# Computed volume per atom and density in crystals of four elements

We calculated the volume per atom and density of 18 crystals of four elements with PBE in SIESTA and give the results in the table. The mean atomic mass needs no calculation of the crystal. It is fixed by the chemical formula.

| crystal | mean atomic mass (u) | volume per atom (Å³) | density (g/cm³) |
|---|---|---|---|
| ScInSi2O7 (C2/c) | 30 | 12.1 | 4.078 |
| ZrHfTi2O8 (C222) | 41 | 13.1 | 5.213 |
| TaNbV2O8 (Immm) | 42 | 11.2 | 6.224 |
| HfTi3AlN3 (P-3m1) | 49 | 12.1 | 6.735 |
| SiGeSn2N4 (Pma2) | 49 | 13.9 | 5.878 |
| Ca6As3Br2Cl (P31m) | 55 | 31.2 | 2.926 |
| AlGa2As2P (Imm2) | 58 | 23.1 | 4.159 |
| HfTiMoN3 (P3m1) | 61 | 10.6 | 9.521 |
| Mg3HgSe2S2 (Cm) | 62 | 26.4 | 3.894 |
| Al3Ga2In2As7 (I-4m2) | 70 | 25.7 | 4.503 |
| Rb2HfCdS4 (P-6m2) | 74 | 32.1 | 3.813 |
| Cs2NaTaS4 (Fddd) | 75 | 36.7 | 3.384 |
| RbYMg4Sb4 (P2/m) | 76 | 30.4 | 4.145 |
| ZnAu2GeS4 (I-42m) | 83 | 22.1 | 6.214 |
| Ni6Sn2BiSb (Pmm2) | 92 | 16.3 | 9.396 |
| Rb2Cd8As5P (Pm) | 92 | 27.8 | 5.509 |
| Au5HgSbO6 (P-31c) | 108 | 15.4 | 11.653 |
| SrZrAu2Se4 (Imm2) | 111 | 27.7 | 6.664 |

No crystal here has a density above that of Au5HgSbO6, which is 11.653 g/cm³, and none has one below that of Ca6As3Br2Cl, which is 2.926 g/cm³. The volume per atom and the density tend to run against each other. A larger volume per atom usually comes with a lower density. SrZrAu2Se4 and ScInSi2O7 go the other way. Although the volume per atom of SrZrAu2Se4 is larger (27.7 Å³ versus 12.1 Å³), its density of 6.664 g/cm³ is higher than the 4.078 g/cm³ found for ScInSi2O7. Although SrZrAu2Se4 has more volume per atom than ScInSi2O7, it is the denser crystal. Its atoms weigh 111 u on average, while those of ScInSi2O7 weigh 30 u. With density equal to mean atomic mass divided by volume per atom, that accounts for the result. The mean density is 8.398 g/cm³ for the 3 crystals that contain antimony and 5.248 g/cm³ for those that do not.